**Density and mean nearest-neighbour distance in a set of crystals that contain tellurium**

Here we have calculated the density and mean nearest-neighbour distance for 15 crystals that contain tellurium, using PET-OMat-S as the method and UPET 0.3.1 as the program, and collected the results in a table. One column needs no calculation at all: the mean atomic mass comes straight from the formula of each crystal.

| crystal | mean atomic mass (u) | density (g/cm³) | mean nearest-neighbour distance (Å) |
|---|---|---|---|
| VTeO4 (P2_1/c) | 40.42 | 5.07 | 1.8738 |
| RbSrLaTeO6 (F-43m) | 53.56 | 5.55 | 2.2168 |
| Zn8Cd2TeSeS8 (Pm) | 60.55 | 4.45 | 2.3965 |
| SrCoTeO2 (P4/mmm) | 61.23 | 5.42 | 2.4045 |
| CrNiTe2 (R3m) | 91.47 | 5.85 | 2.5328 |
| FeTe2 (Pa-3) | 103.68 | 8.30 | 2.5949 |
| Cu2SnTe3 (Cc) | 104.77 | 5.91 | 2.6277 |
| MgZn3Te4 (Amm2) | 91.36 | 4.92 | 2.6945 |
| Pd2TeSe (P-6m2) | 104.85 | 8.51 | 2.7444 |
| TiWTe8 (P422) | 125.25 | 7.15 | 2.8514 |
| ZrMoTe8 (P422) | 120.80 | 6.57 | 2.8801 |
| HgTe (zinc blende) | 164.09 | 7.35 | 2.8878 |
| GeSnTe2 (Cm) | 111.63 | 6.01 | 2.9037 |
| NaAuTe (P6_3/mmc) | 115.85 | 6.90 | 2.9718 |
| CaTe (NiAs type) | 83.84 | 4.19 | 3.2155 |

- There is a clear trend between the mean atomic mass and the density. On the whole, the crystals with a higher mean atomic mass also show a higher density.
- Not every pair follows the trend, however. ZrMoTe8 has a higher mean atomic mass than FeTe2, with 120.80 u compared with 103.68 u, but its density of 6.57 g/cm³ is lower than the 8.30 g/cm³ of FeTe2.
- Although the atoms of ZrMoTe8 are heavier, it is the less dense of the two. This is because they take up more room, with a volume per atom of 30.5 Å³ against 20.7 Å³ for FeTe2, and density is the mean atomic mass divided by the volume per atom.
- The mean atomic mass of FeTe2 (103.68 u) is almost equal to that of Cu2SnTe3 (104.77 u), and yet their values of density are clearly apart: 8.30 g/cm³ for FeTe2 and 5.91 g/cm³ for Cu2SnTe3.
- Of all the crystals listed, Pd2TeSe has the highest density (8.51 g/cm³) and CaTe the lowest (4.19 g/cm³).

It is worth remembering that such calculations say nothing about whether each of these crystals can be produced, and a few of them exist only on paper.